Table of density, shear modulus and Debye temperature for crystals of space group Pm

The values of density, shear modulus and Debye temperature shown here for 12 crystals of space group Pm come from PET-OMAD-S calculations carried out in UPET 0.3.1.

```
crystal      density (g/cm³)  shear modulus (GPa)  elastic Debye temperature (K)
NaLaAl2As2               4.2                 18.7                         243.09
Cu3PS4                   4.3                 25.1                         316.32
Si3GeSn2N8               4.8                 66.8                         536.45
GaInAsP                  5.0                 32.6                         293.03
MgZnCd8Se10              5.4                 15.1                         186.44
Ga3AlN4                  5.4                103.8                         647.61
ZrTiSiGe                 6.1                 81.1                         475.83
ZnCd4HgTe6               6.2                 14.4                         158.73
Sn6Te2Se3S               6.3                 22.7                         209.91
TaNbTe5                  6.3                 20.1                         183.79
TaNbAs2                  9.0                 42.1                         269.83
ZrHf3Si4                 9.1                 86.8                         398.04
```

There is no clear trend linking the density to the Debye temperature in this set. The density ranges from 4.2 g/cm³ for NaLaAl2As2 up to 9.1 g/cm³ for ZrHf3Si4. The density of ZrTiSiGe and of ZnCd4HgTe6 is nearly identical, at 6.1 g/cm³ and 6.2 g/cm³, yet the Debye temperature is 475.83 K for ZrTiSiGe and 158.73 K for ZnCd4HgTe6.